Crystals of space group P3m1 that contain aluminium and their band gap and formation energy

Calculations with VASP at the PBEsol level furnish the band gap and formation energy of the 10 crystals of space group P3m1 that contain aluminium collected in the following table.

| crystal | band gap (eV) | formation energy (eV/atom) |
|---|---|---|
| Al3SbPN | 0.00 | −0.28 |
| AlGa3SbAs3 | 0.00 | −0.23 |
| YSc3Al2O9 | 2.90 | −3.19 |
| AlIn3AsP3 | 0.57 | −0.26 |
| YAlO3 | 2.85 | −3.11 |
| Al3In5N8 | 0.50 | −0.48 |
| Al2CS | 1.56 | −0.45 |
| Al2InBP4 | 0.00 | −0.18 |
| Al3CoPt4 | 0.00 | −0.54 |
| Ta3NbAl8 | 0.00 | −0.21 |

The band gap and the formation energy broadly move in opposite directions: where the one is larger, the other is usually lower. Compare AlIn3AsP3 with Al3CoPt4. With 0.57 eV against 0.00 eV, AlIn3AsP3 has a larger band gap, yet its formation energy of −0.26 eV/atom is higher than the −0.54 eV/atom of Al3CoPt4.